### Films with (100) faces: mean nearest-neighbour distance and surface energy

Below are the mean nearest-neighbour distance and surface energy for 6 films with (100) faces, calculated with MACE-MPA-0 as implemented in MACE.

<table>
<tr><th>crystal</th><th>crystal structure</th><th>film</th><th>mean nearest-neighbour distance (Å)</th><th>surface energy (J/m²)</th></tr>
<tr><td>MgSiO3(100)</td><td>C2/m</td><td>18.9 Å</td><td>1.72</td><td>0.2</td></tr>
<tr><td>Si3GeC2(100)</td><td>Imm2</td><td>6.5 Å</td><td>1.95</td><td>1.3</td></tr>
<tr><td>Ni3Te2(100)</td><td>P2_1/m</td><td>12.2 Å</td><td>2.53</td><td>0.3</td></tr>
<tr><td>Ni2SiGe(100)</td><td>P2_1</td><td>13.7 Å</td><td>2.38</td><td>0.7</td></tr>
<tr><td>CoNiSi4(100)</td><td>C2/m</td><td>12.4 Å</td><td>2.30</td><td>1.3</td></tr>
<tr><td>YCoCuP2(100)</td><td>I-4m2</td><td>3.9 Å</td><td>2.31</td><td>1.2</td></tr>
</table>

Sorting by mean nearest-neighbour distance tells little about the surface energy here, as the two do not appear to be related.